Outward shift of the neighbours and maximum shift of a host atom in a set of point defects in crystals that contain oxygen

The following table contains calculated values: the outward shift of the neighbours and maximum shift of a host atom of 11 point defects in crystals that contain oxygen, obtained with rigid-ion Morse in LAMMPS.

```
crystal     crystal structure                                             defect  mean outward shift of neighbours (Å)  max. shift of a host atom (Å)
Mg7ZnO8                  Cmmm  Zn-on-Mg antisite (site 4 of 4), cell of 64 atoms                                -0.016                           0.02
ScAlO3                    R3c                Sc-on-Al antisite, cell of 40 atoms                                 0.107                           0.16
SiGeO4                P-42_1m                Ge-on-Si antisite, cell of 24 atoms                                 0.037                           0.05
MgZnO2                  P-4m2                Mg-on-Zn antisite, cell of 32 atoms                                 0.024                           0.02
CaMg4O5                  R-3m  Ca-on-Mg antisite (site 2 of 2), cell of 40 atoms                                 0.100                           0.10
MgMnO2                 P2_1/m  Mn-on-Mg antisite (site 2 of 2), cell of 32 atoms                                 0.035                           0.04
Mg2ZnO3                 P-3m1                Zn-on-Mg antisite, cell of 24 atoms                                -0.013                           0.01
Si3GeO8                    C2  Ge-on-Si antisite (site 1 of 2), cell of 24 atoms                                 0.105                           0.13
GeSn3O8                  P2/m                Sn-on-Ge antisite, cell of 48 atoms                                 0.109                           0.13
Mg3MnZn2O6               P3m1  Mg-on-Zn antisite (site 2 of 2), cell of 36 atoms                                 0.026                           0.03
MgZn3O4                 Pm-3m                Zn-on-Mg antisite, cell of 32 atoms                                -0.014                           0.01
```

A mean maximum shift of a host atom of 0.03 Å is found for the 7 crystals that contain magnesium, compared with 0.12 Å for the rest. A tendency can be seen in the table: a larger outward shift of the neighbours mostly comes with a larger maximum shift of a host atom. Not every pair follows this pattern. For the Zn-on-Mg antisite in Mg2ZnO3 the outward shift of the neighbours is -0.013 Å and for the Zn-on-Mg antisite in Mg7ZnO8 it is -0.016 Å, so the Zn-on-Mg antisite in Mg2ZnO3 has the larger outward shift of the neighbours, yet the maximum shift of a host atom of the Zn-on-Mg antisite in Mg2ZnO3, 0.01 Å, is smaller than the 0.02 Å of the Zn-on-Mg antisite in Mg7ZnO8.